### Crystals that contain barium: entropy at 298 K and transverse speed of sound

The table below lists the entropy at 298 K and transverse speed of sound of 18 crystals that contain barium, all calculated with PBEsol in VASP 6.6.1.

```
crystal                    entropy at 298 K (J/(K·mol of atoms))  transverse speed of sound (km/s)
Ba3Sr (Fm-3m)                                                 61                             1.294
BaBr2 (Pnma)                                                  50                             1.451
BaPd (Cmcm)                                                   52                             1.459
BaSn (Cmcm)                                                   50                             1.714
BaAuSb (P6_3/mmc)                                             49                             1.859
BaAgSb (P6_3/mmc)                                             48                             2.054
BaSr3Cl8 (Pm-3m)                                              39                             2.062
Ba2CuO3 (Immm)                                                29                             2.531
Ba2Mg4BiAs3 (Cm)                                              37                             2.538
Ba3SrS4 (Pm-3m)                                               39                             2.542
BaMg2SbAs (C2/m)                                              37                             2.602
BaPd2P2 (I4/mmm)                                              38                             2.632
BaSi2 (P4_332)                                                33                             2.846
Ba2HfO4 (I4/mmm)                                              29                             2.877
BaSi2 (CdI2 type)                                             32                             3.016
BaZn2Si2 (I4/mmm)                                             34                             3.094
BaSnO3 (cubic perovskite)                                     26                             3.659
BaSrNbAlO6 (F-43m)                                            20                             4.252
```

The highest entropy at 298 K in the table belongs to Ba3Sr (61 J/(K·mol of atoms)), the lowest to BaSrNbAlO6 (20 J/(K·mol of atoms)). The entropy at 298 K and the transverse speed of sound run roughly against each other: a higher entropy at 298 K usually comes with a lower transverse speed of sound. BaPd2P2 and Ba2CuO3 go against this trend. BaPd2P2 has the higher entropy at 298 K of the two (38 J/(K·mol of atoms) against 29 J/(K·mol of atoms)), yet its transverse speed of sound, 2.632 km/s, is higher than that of Ba2CuO3, 2.531 km/s. Averaged over the 4 crystals that contain oxygen, the entropy at 298 K is 26 J/(K·mol of atoms). For the remaining crystals the mean is 43 J/(K·mol of atoms).